### Data set: crystals of space group P4/mmm and their volume per atom and density

The table lists 11 crystals of space group P4/mmm together with their volume per atom and density. All values were calculated with LDA in Quantum ESPRESSO.

| crystal | volume per atom (Å³) | density (g/cm³) |
|---|---|---|
| Ca2SeO | 19.370 | 3.753 |
| YScS2 | 18.392 | 4.469 |
| TiTaP2 | 15.077 | 8.006 |
| RhIr | 13.550 | 18.083 |
| FePt | 12.911 | 16.137 |
| LiInO | 12.585 | 6.059 |
| CuIr | 12.569 | 16.894 |
| AlCu | 12.525 | 6.001 |
| NiPt | 12.477 | 16.932 |
| YSc2N3 | 11.999 | 5.094 |
| Mg3BN3 | 10.325 | 2.889 |

Sorting by the volume per atom does not put the density in any clear order. The two quantities appear unrelated here. To find the density, divide the mean atomic mass by the volume per atom. Take the mass in u and the volume in Å³. Then multiply by 1.6605 to obtain g/cm³. Look at the column for the volume per atom. Its largest entry, 19.370 Å³, is that of Ca2SeO. Its smallest entry, 10.325 Å³, is that of Mg3BN3.